### Computed band gap on the k-point mesh and net spin moment per atom across crystals of four elements

Calculated with r2SCAN in VASP 6.6.1, the band gap on the k-point mesh and net spin moment per atom of 8 crystals of four elements are collected in the table below. All calculations use structures previously relaxed with PBE+U. Zero stands for any gap under 0.1 eV. The mean atomic mass column is derived from each formula rather than computed.

| crystal | gap on the k-point mesh (eV) | net moment per atom (μB) | mean atomic mass (u) |
|---|---|---|---|
| Li2MnP2O8 (C2/c) | 1.50 | 0.231 | 20 |
| K3Na3CoO4 (P6_3mc) | 0.25 | 0.273 | 28 |
| RbFeGe3O8 (C2) | 2.75 | 0.000 | 37 |
| Sr4Fe6SeO16 (Fmm2) | 2.14 | 0.000 | 38 |
| CsTiMnF6 (Imma) | 0.12 | 0.444 | 39 |
| NbCoCuO4 (P4_122) | 0.44 | 0.214 | 40 |
| CsMnAsO4 (Pnma) | 2.11 | 0.000 | 47 |
| VNiBi2O6 (R3) | 0.00 | 0.300 | 62 |

In most pairs, the crystal with the larger band gap on the k-point mesh has the smaller net spin moment per atom. Li2MnP2O8 and NbCoCuO4 run against this tendency: Li2MnP2O8 has the larger band gap on the k-point mesh (1.50 eV against 0.44 eV), yet its net spin moment per atom is larger, 0.231 μB against 0.214 μB.